The table below lists the band gap, mean nearest-neighbour distance, ionisation energy and electron affinity of 7 films that contain sulfur, calculated with r2SCAN in the unnamed code.

| crystal | crystal structure | film | band gap (eV) | mean nearest-neighbour distance (Å) | ionisation energy (eV) | electron affinity (eV) |
|---|---|---|---|---|---|---|
| CdS(11-20) | wurtzite | 6.3 Å | 2.4 | 2.483 | 6.3 | 3.88 |
| Lu4S5O(100) | C2 | 4.9 Å | 2.6 | 2.453 | 5.6 | 3.01 |
| TaInSe2S2(001) | P2_1/c | 9.5 Å | 0.4 | 2.435 | 5.1 | 4.66 |
| Mg2SeS(11-20) | – | 8 Å, S at the surface | 3.7 | 2.421 | 6.6 | 2.86 |
| Ag2GeTeS2(100) | Imm2 | 8.3 Å | 1.3 | 2.351 | 5.6 | 4.34 |
| Zn6Cd2SeS7(11-20) | – | 8 Å, Se at the surface | 2.7 | 2.315 | 6.4 | 3.65 |
| CuInS2(11-20) | P6_3/mmc | 9.8 Å | 1.3 | 2.241 | 5.6 | 4.31 |

No clear relation between electron affinity and mean nearest-neighbour distance shows up in this table. CdS(11-20) has the largest mean nearest-neighbour distance in the set, at 2.483 Å, while the smallest mean nearest-neighbour distance belongs to CuInS2(11-20), at 2.241 Å.